The table lists work function, surface energy, mean nearest-neighbour distance and density of states near the Fermi level for 11 films with (10-10) faces, all calculated with LDA in CP2K.

```
crystal         crystal structure    film  work function (eV)  surface energy (J/m²)  mean nearest-neighbour distance (Å)  DOS within 0.2 eV of the Fermi level (states/eV per atom)
Y(10-10)                      hcp   9.3 Å                 3.6                  1.175                               3.3681                                                      1.925
Zr(10-10)                     hcp  11.0 Å                 4.2                  1.910                               3.0715                                                      1.382
CoSn(10-10)                P6/mmm   6.0 Å                 4.5                  1.756                               2.4857                                                      1.045
Ni3Sn(10-10)             P6_3/mmc   9.1 Å                 4.7                  1.692                               2.4431                                                      1.012
NiSb(10-10)             NiAs type   6.8 Å                 4.8                  1.173                               2.4820                                                      0.850
VMoN2(10-10)                P-3m1   7.3 Å                 5.0                  2.738                               2.0017                                                      0.624
NiCuSb2(10-10)              P-3m1   7.0 Å                 4.9                  0.919                               2.4817                                                      0.599
NiTe2(10-10)            CdI2 type  10.0 Å                 4.9                  0.681                               2.5048                                                      0.562
ZrN(10-10)              NiAs type   5.5 Å                 3.7                  2.505                               2.1742                                                      0.459
RbC8(10-10)                P6/mmm  17.2 Å                 3.3                  3.080                               1.5921                                                      0.430
SiC(10-10)              NiAs type  12.4 Å                 6.1                  3.634                               1.9766                                                      0.373
```

Y(10-10) has the highest density of states near the Fermi level, at 1.925 states/eV per atom. SiC(10-10) has the lowest, at 0.373 states/eV per atom. There is a general tendency here for a higher density of states near the Fermi level to go with a larger mean nearest-neighbour distance. Against the trend, Ni3Sn(10-10) has a mean nearest-neighbour distance of 2.4431 Å, smaller than the 2.5048 Å of NiTe2(10-10), even though its density of states near the Fermi level of 1.012 states/eV per atom is higher than the 0.562 states/eV per atom of NiTe2(10-10).